Each row below is one of 13 crystals that contain hafnium, with its elastic constant C12, Young's modulus and transverse speed of sound as calculated by MACE using MACE-MPA-0.

```
crystal	structure	C12 (GPa)	Young's modulus (GPa)	transverse speed of sound (km/s)
KLaHfO4	P4/nmm	22.1	100.5	2.52
NaLaHf2O6	P4/mmm	80.0	206.8	3.28
SrHfCO	P3m1	82.2	63.0	1.84
Ba3Zr2HfO9	P4/mmm	84.1	223.7	3.66
Hf3V2Al3	P6_3/mcm	141.3	112.9	2.21
ZrHfSiC	P4/mmm	154.1	238.5	3.48
HfV2CN2	P3m1	175.7	341.8	3.84
HfCrN2	P4/mmm	176.6	254.6	3.06
HfTaN	P4/nmm	178.8	168.6	2.09
ZrHf4N5	I4/m	184.9	332.4	3.22
ZrHf2Nb2N5	R-3m	193.0	294.3	3.30
Hf2TaNbC4	P4/mmm	212.0	520.8	4.24
HfNbN2	P4/mmm	292.3	254.5	2.93
```

Of all entries, SrHfCO has the lowest transverse speed of sound and Hf2TaNbC4 the highest, at 1.84 km/s and 4.24 km/s respectively. As a rule of thumb for this set, the higher the Young's modulus, the higher the transverse speed of sound, with some exceptions. One exception is ZrHf4N5. Its Young's modulus is higher than that of Ba3Zr2HfO9 (332.4 GPa against 223.7 GPa), yet its transverse speed of sound is lower (3.22 km/s against 3.66 km/s). A further case is HfNbN2 compared with NaLaHf2O6. Here HfNbN2 has the higher Young's modulus, 254.5 GPa against 206.8 GPa, and still its transverse speed of sound (2.93 km/s) is lower than that of NaLaHf2O6 (3.28 km/s).